# Table of density, band gap and effective electron mass for crystals that contain lead

For 11 crystals that contain lead, the density, band gap and effective electron mass were calculated with PBE in VASP and collected in the table below.

```json
[
  {"crystal": "SiGe3SnPbN8", "structure": "Pm", "density (g/cm³)": 5.92, "band gap (eV)": 0.6, "electron mass (mₑ)": 0.22},
  {"crystal": "Ba2Sn3PbO9", "structure": "P4/mmm", "density (g/cm³)": 7.54, "band gap (eV)": 0.7, "electron mass (mₑ)": 0.18},
  {"crystal": "Hf2Si3PbN8", "structure": "Pm", "density (g/cm³)": 6.59, "band gap (eV)": 0.7, "electron mass (mₑ)": 0.39},
  {"crystal": "CaPbS2", "structure": "P4/mmm", "density (g/cm³)": 5.09, "band gap (eV)": 0.8, "electron mass (mₑ)": 0.16},
  {"crystal": "NbPbAsO6", "structure": "P312", "density (g/cm³)": 6.14, "band gap (eV)": 1.3, "electron mass (mₑ)": 0.61},
  {"crystal": "In2Pb2O5", "structure": "Ima2", "density (g/cm³)": 7.91, "band gap (eV)": 1.3, "electron mass (mₑ)": 0.47},
  {"crystal": "BaSrHfPbO6", "structure": "Pmm2", "density (g/cm³)": 7.72, "band gap (eV)": 1.4, "electron mass (mₑ)": 0.28},
  {"crystal": "Sc2PbS4", "structure": "Pnma", "density (g/cm³)": 4.61, "band gap (eV)": 1.6, "electron mass (mₑ)": 0.70},
  {"crystal": "Ti2SnPb3O9", "structure": "P4/mmm", "density (g/cm³)": 8.33, "band gap (eV)": 1.8, "electron mass (mₑ)": 0.73},
  {"crystal": "SrHfTiPbO6", "structure": "Pmmm", "density (g/cm³)": 7.70, "band gap (eV)": 2.3, "electron mass (mₑ)": 0.78},
  {"crystal": "Cs7RbPb2Cl12", "structure": "R32", "density (g/cm³)": 3.53, "band gap (eV)": 4.3, "electron mass (mₑ)": 1.36}
]
```

A larger effective electron mass tended to go with a larger band gap in this table. SiGe3SnPbN8 and CaPbS2 did not fit this. The effective electron mass of SiGe3SnPbN8 was larger (0.22 mₑ against 0.16 mₑ), but its band gap, 0.6 eV, was smaller than the 0.8 eV of CaPbS2. Cs7RbPb2Cl12 came out with the largest effective electron mass (1.36 mₑ), while CaPbS2 had the smallest (0.16 mₑ). PBE usually gives volumes slightly larger than measured, and so densities slightly too low.